Results for crystals of space group Pm: formation energy, volume per atom and density

This memo covers 7 crystals of space group Pm. For each one the table gives formation energy, volume per atom and density, as calculated with AM05 in SIESTA.

```
crystal        formation energy (eV/atom)  volume per atom (Å³)  density (g/cm³)
TiNbWMoO8                         -2.3337                 11.06            6.866
HfTiWMoO8                         -2.4971                 11.36            7.722
HfTa2NbV2C4                       -0.6160                 11.99           10.845
ZnCd3S4                           -0.6319                 23.71            4.647
SiGe5Sn2                           0.0690                 25.85            5.048
Al2GaIn5Sb2P6                     -0.1842                 26.02            4.496
MgZn3Te2SeS                       -0.5636                 26.08            4.670
```

In most cases a larger volume per atom goes along with a lower density. HfTa2NbV2C4 and TiNbWMoO8 are a case where it does not hold. HfTa2NbV2C4 has 11.99 Å³ for volume per atom and TiNbWMoO8 has 11.06 Å³, yet the density of HfTa2NbV2C4 is higher, at 10.845 g/cm³ against 6.866 g/cm³. For HfTa2NbV2C4, the heavier atoms (78.32 u on average, versus 45.71 u for TiNbWMoO8) are what make it denser, even though each atom takes up more space than in TiNbWMoO8. Of all the crystals listed, HfTa2NbV2C4 has the highest density (10.845 g/cm³) and Al2GaIn5Sb2P6 the lowest (4.496 g/cm³). As usual with this kind of calculation, it is not clear that every crystal here can be made. Some exist only on paper.